The following table holds the density and volume per atom of 17 crystals of space group Pmm2. The values come from calculations in SevenNet 0.13.0 with SevenNet-l3i5. Unlike the other columns, the mean atomic mass comes directly from the formula.

| crystal | density (g/cm³) | mean atomic mass (u) | volume per atom (Å³) |
|---|---|---|---|
| TiNbW2C4 | 10.8 | 70 | 10.740 |
| SiC | 3.0 | 20 | 11.056 |
| Fe4Co3Ni | 8.5 | 57 | 11.143 |
| Ta2NbPO10 | 6.4 | 46 | 11.924 |
| TiVW2O10 | 6.0 | 45 | 12.292 |
| Ca2TiSnO6 | 4.4 | 34 | 13.026 |
| HfTiSn2O6 | 6.6 | 56 | 14.128 |
| NiCu5Sn2 | 9.0 | 77 | 14.131 |
| Ta3SbO10 | 6.9 | 59 | 14.155 |
| Ti2SnPb3O9 | 7.4 | 65 | 14.680 |
| ZrHfPb2O6 | 8.7 | 78 | 14.859 |
| Ti2TaWSi4 | 7.8 | 72 | 15.230 |
| Ni3Ag2AuSn2 | 10.7 | 103 | 15.962 |
| TaNb3As2P2 | 8.2 | 84 | 17.044 |
| Li2HfTa | 8.2 | 93 | 18.848 |
| SiGe2Sn | 4.8 | 73 | 25.433 |
| MgZnTeSe | 4.3 | 74 | 28.553 |

Crystals with a larger volume per atom tend to have a higher mean atomic mass. Ca2TiSnO6 and TiNbW2C4 depart from this tendency. The volume per atom of Ca2TiSnO6 is larger (13.026 Å³ against 10.740 Å³), but its mean atomic mass is lower (34 u against 70 u). The volume per atom ranges from 10.740 Å³ for TiNbW2C4 to 28.553 Å³ for MgZnTeSe. A similar volume per atom does not imply a similar mean atomic mass: SiC has 11.056 Å³ and 20 u, Fe4Co3Ni has 11.143 Å³ and 57 u.